Table below has 12 potassium-doped crystals. Columns: density of states near the Fermi level and substitution energy. All values calculated with r2SCAN in VASP.

| crystal | crystal structure | defect | DOS within 0.4 eV of the Fermi level (states/eV per atom) | substitution energy (eV) |
|---|---|---|---|---|
| SrCu4As2 | R-3m | K-doped, cell of 28 atoms | 0.2 | 1.42 |
| SrSi2 | I4_1/amd | K-doped, cell of 30 atoms | 0.3 | 1.89 |
| BaPtSi3 | I4mm | K-doped, cell of 25 atoms | 0.3 | 1.83 |
| BaPtP | P2_13 | K-doped, cell of 24 atoms | 0.4 | 1.39 |
| LaVGe3 | P6_3/mmc | K-doped, cell of 30 atoms | 0.4 | 2.65 |
| BaPd2As2 | I4/mmm | K-doped, cell of 25 atoms | 0.5 | 1.81 |
| BaSi2 | P6/mmm | K-doped, cell of 36 atoms | 0.5 | 1.46 |
| SrCd | CsCl type | K-doped, cell of 32 atoms | 0.7 | 1.01 |
| LaAu | Cmcm | K-doped, cell of 24 atoms | 0.8 | 1.61 |
| La5Pb3 | P6_3/mcm | K-doped, cell of 32 atoms | 0.8 | 1.16 |
| Ba3P | P6_3/mcm | K-doped, cell of 24 atoms | 1.0 | 0.55 |
| CsO2 | I4/mmm | K-doped, cell of 24 atoms | 1.5 | 0.16 |

Density of states near the Fermi level runs from 0.2 states/eV per atom for K-doped SrCu4As2 up to 1.5 states/eV per atom for K-doped CsO2. As density of states near the Fermi level goes up, substitution energy mostly goes down. A few rows do not fit. Not all pairs follow. For K-doped LaVGe3, density of states near the Fermi level is 0.4 states/eV per atom and substitution energy is 2.65 eV. For K-doped SrCu4As2, density of states near the Fermi level is 0.2 states/eV per atom and substitution energy is 1.42 eV. So the higher density of states near the Fermi level comes with the higher substitution energy here. A further exception is K-doped LaAu versus K-doped BaPtP. K-doped LaAu has density of states near the Fermi level 0.8 states/eV per atom and substitution energy 1.61 eV. K-doped BaPtP has density of states near the Fermi level 0.4 states/eV per atom and substitution energy 1.39 eV. The higher density of states near the Fermi level goes with the higher substitution energy here too. The defect energies use the pure elements as the source and sink of atoms. All defects are neutral.